Data brief: electron affinity and minimum direct gap of films with (11-20) faces that contain nitrogen

Using CP2K, PBE+D4 calculations were carried out for 6 films with (11-20) faces that contain nitrogen. The table holds their calculated electron affinity and minimum direct gap. All structures were taken from prior relaxations with PBEsol.

```
crystal,crystal structure,film,electron affinity (eV),minimum direct gap (eV)
AlGaPN(11-20),P3m1,5.3 Å,4.4,1.27
Ga2PN(11-20),R3m,3.5 Å,3.3,2.48
InAlN2(11-20),P3m1,9.9 Å,4.2,1.09
In2AsN(11-20),P3m1,5.8 Å,4.5,0.64
GaAlN2(11-20),R3m,6.3 Å,3.7,2.21
GaAl3N4(11-20),P3m1,6.3 Å,3.3,2.58
```

Crystals with a larger minimum direct gap mostly had a smaller electron affinity. AlGaPN(11-20) (minimum direct gap 1.27 eV, electron affinity 4.4 eV) and InAlN2(11-20) (minimum direct gap 1.09 eV, electron affinity 4.2 eV) did not fit: the crystal with the larger minimum direct gap had the larger electron affinity. Across the table, the minimum direct gap ranged from 0.64 eV for In2AsN(11-20) to 2.58 eV for GaAl3N4(11-20).